Volumes per atom for a set of crystals of two elements

We report calculated volumes per atom for 11 crystals of two elements. Calculations used MACE-MPA-0 in MACE. The mean atomic mass column is obtained from composition alone, not from the calculations.

| crystal | structure | volume per atom (Å³) | mean atomic mass (u) |
|---|---|---|---|
| SiO2 | Cmcm | 18.1 | 20.0 |
| CaS | P6_3/mmc | 28.7 | 36.1 |
| MnS2 | Pa-3 | 13.7 | 39.7 |
| V2Al | P4_2/mnm | 13.9 | 43.0 |
| Fe3Ni2 | C2/m | 11.6 | 57.0 |
| FeCo | Fd-3m | 11.6 | 57.4 |
| FeNi3 | I4/mmm | 11.2 | 58.0 |
| WB2 | P6/mmm | 8.8 | 68.5 |
| ZrSn2 | Cmcm | 23.1 | 109.5 |
| VIr3 | P6_3/mmc | 14.0 | 156.9 |
| LiPt7 | Fm-3m | 15.1 | 171.6 |

Volume per atom varies independently of mean atomic mass across the listed crystals, as far as the table shows.